The table lists the surface energy and work function of 9 films with (001) faces, calculated with PBE in GPAW 26.7.0.

<table>
<tr><th>crystal</th><th>crystal structure</th><th>film</th><th>surface energy (J/m²)</th><th>work function (eV)</th></tr>
<tr><td>RhGe(001)</td><td>Pnma</td><td>6.5 Å</td><td>1.4</td><td>4.639</td></tr>
<tr><td>CoIrSi2(001)</td><td>P2_1</td><td>18.5 Å</td><td>1.5</td><td>4.604</td></tr>
<tr><td>Hg2As3I(001)</td><td>C2/c</td><td>16.6 Å</td><td>0.4</td><td>4.361</td></tr>
<tr><td>HfSi2(001)</td><td>Cmcm</td><td>9.1 Å</td><td>1.5</td><td>4.324</td></tr>
<tr><td>Ag2Pd(001)</td><td>Immm</td><td>8.6 Å</td><td>1.0</td><td>4.288</td></tr>
<tr><td>Ti2Pd3(001)</td><td>Cmcm</td><td>6.9 Å</td><td>1.5</td><td>4.282</td></tr>
<tr><td>MgPb(001)</td><td>C2/m</td><td>21.4 Å</td><td>0.4</td><td>3.927</td></tr>
<tr><td>SrIn2Pt(001)</td><td>Cmcm</td><td>16.0 Å</td><td>0.8</td><td>3.867</td></tr>
<tr><td>Nb(001)</td><td>bcc</td><td>9.9 Å</td><td>2.3</td><td>3.570</td></tr>
</table>

The work function and the surface energy showed no evident connection across these crystals. The work function hardly differed between Hg2As3I(001) (4.361 eV) and HfSi2(001) (4.324 eV), while the surface energy did: 0.4 J/m² against 1.5 J/m². The largest work function in the table belonged to RhGe(001) (4.639 eV), the smallest to Nb(001) (3.570 eV).